**Computed band gap, lattice parameter c and mean nearest-neighbour distance of crystals of space group P3_221**

This entry collects the band gap, lattice parameter c and mean nearest-neighbour distance of 6 crystals of space group P3_221. All values come from LDA calculations run in GPAW. With LDA, calculated band gaps tend to fall below the measured values.

| crystal | band gap (eV) | c (Å) | mean nearest-neighbour distance (Å) |
|---|---|---|---|
| SiS2 | 2.07 | 6.71 | 2.1353 |
| GeSe2 | 0.77 | 7.26 | 2.3756 |
| GeS2 | 1.49 | 6.88 | 2.2276 |
| SiSe2 | 1.30 | 7.13 | 2.2901 |
| Te | 0.00 | 5.92 | 2.8918 |
| GeTe2 | 0.00 | 7.82 | 2.6314 |

Sorting the table by mean nearest-neighbour distance shows the band gap changing in the opposite direction in most cases, if not in all. In the sequence GeS2 2.2276 Å, GeSe2 2.3756 Å, GeTe2 2.6314 Å, only one element changes, descending its group, and the mean nearest-neighbour distance goes up each time. No crystal here exceeds Te in mean nearest-neighbour distance, and none falls below SiS2, whose value of 2.1353 Å compares with 2.8918 Å for Te.